Point defects in crystals that contain zirconium and their change in volume per atom, distance to the site's neighbours and density of states near the Fermi level

Each row is one of 15 point defects in crystals that contain zirconium, and the columns give its change in volume per atom, distance to the site's neighbours and density of states near the Fermi level as calculated with PBEsol using VASP 6.6.1.

```json
[
  {"crystal": "Zr2HfNbN4", "crystal structure": "P-6m2", "defect": "C-doped, cell of 32 atoms", "change in volume (%)": 0.4, "mean distance to neighbours (Å)": 2.2480, "DOS within 0.4 eV of the Fermi level (states/eV per atom)": 0.31},
  {"crystal": "ZrHfTi2N4", "crystal structure": "I4/mmm", "defect": "Ta-doped, cell of 32 atoms", "change in volume (%)": -0.6, "mean distance to neighbours (Å)": 2.1708, "DOS within 0.4 eV of the Fermi level (states/eV per atom)": 0.42},
  {"crystal": "Zr3HfN4", "crystal structure": "Cmmm", "defect": "25% P", "change in volume (%)": 13.2, "mean distance to neighbours (Å)": 2.5044, "DOS within 0.4 eV of the Fermi level (states/eV per atom)": 0.32},
  {"crystal": "Zr4HfN5", "crystal structure": "R-3m", "defect": "25% Sn", "change in volume (%)": 14.0, "mean distance to neighbours (Å)": 2.9500, "DOS within 0.4 eV of the Fermi level (states/eV per atom)": 0.22},
  {"crystal": "Zr2CN", "crystal structure": "R-3m", "defect": "25% B", "change in volume (%)": 1.4, "mean distance to neighbours (Å)": 2.3331, "DOS within 0.4 eV of the Fermi level (states/eV per atom)": 0.25},
  {"crystal": "Zr2HfTiN4", "crystal structure": "P2/m", "defect": "Cl-doped, cell of 32 atoms", "change in volume (%)": 3.1, "mean distance to neighbours (Å)": 2.4633, "DOS within 0.4 eV of the Fermi level (states/eV per atom)": 0.36},
  {"crystal": "Zr3Hf2CN4", "crystal structure": "R-3m", "defect": "16.7% Ta", "change in volume (%)": -1.3, "mean distance to neighbours (Å)": 2.2103, "DOS within 0.4 eV of the Fermi level (states/eV per atom)": 0.30},
  {"crystal": "Zr4O", "crystal structure": "Pm-3m", "defect": "S-doped, cell of 35 atoms", "change in volume (%)": 3.1, "mean distance to neighbours (Å)": 2.4411, "DOS within 0.4 eV of the Fermi level (states/eV per atom)": 0.82},
  {"crystal": "ZrHfN2", "crystal structure": "P4/mmm", "defect": "Se-doped, cell of 32 atoms", "change in volume (%)": 4.3, "mean distance to neighbours (Å)": 2.5054, "DOS within 0.4 eV of the Fermi level (states/eV per atom)": 0.31},
  {"crystal": "Zr2Ag", "crystal structure": "I4/mmm", "defect": "11.1% In", "change in volume (%)": 0.7, "mean distance to neighbours (Å)": 3.0619, "DOS within 0.4 eV of the Fermi level (states/eV per atom)": 0.84},
  {"crystal": "ZrTiMoSi6", "crystal structure": "P2", "defect": "Hf-doped, cell of 36 atoms", "change in volume (%)": -0.3, "mean distance to neighbours (Å)": 2.7049, "DOS within 0.4 eV of the Fermi level (states/eV per atom)": 0.30},
  {"crystal": "ZrHfCN", "crystal structure": "R3m", "defect": "Ge-doped, cell of 28 atoms", "change in volume (%)": 3.9, "mean distance to neighbours (Å)": 2.4856, "DOS within 0.4 eV of the Fermi level (states/eV per atom)": 0.25},
  {"crystal": "Zr2Hf2C3N", "crystal structure": "R-3m", "defect": "Pb-doped, cell of 32 atoms", "change in volume (%)": 2.1, "mean distance to neighbours (Å)": 2.4384, "DOS within 0.4 eV of the Fermi level (states/eV per atom)": 0.21},
  {"crystal": "Zr5Sb4", "crystal structure": "P6_3/mcm", "defect": "10% Hf", "change in volume (%)": -0.2, "mean distance to neighbours (Å)": 2.9723, "DOS within 0.4 eV of the Fermi level (states/eV per atom)": 0.59},
  {"crystal": "Zr2Hf5N7", "crystal structure": "R-3m", "defect": "14.3% C", "change in volume (%)": 1.1, "mean distance to neighbours (Å)": 2.2645, "DOS within 0.4 eV of the Fermi level (states/eV per atom)": 0.28}
]
```

Zr2Ag with 11.1% In has the highest density of states near the Fermi level, 0.84 states/eV per atom, and Pb-doped Zr2Hf2C3N the lowest, 0.21 states/eV per atom. Compare the change in volume per atom and density of states near the Fermi level columns: no clear pattern links them.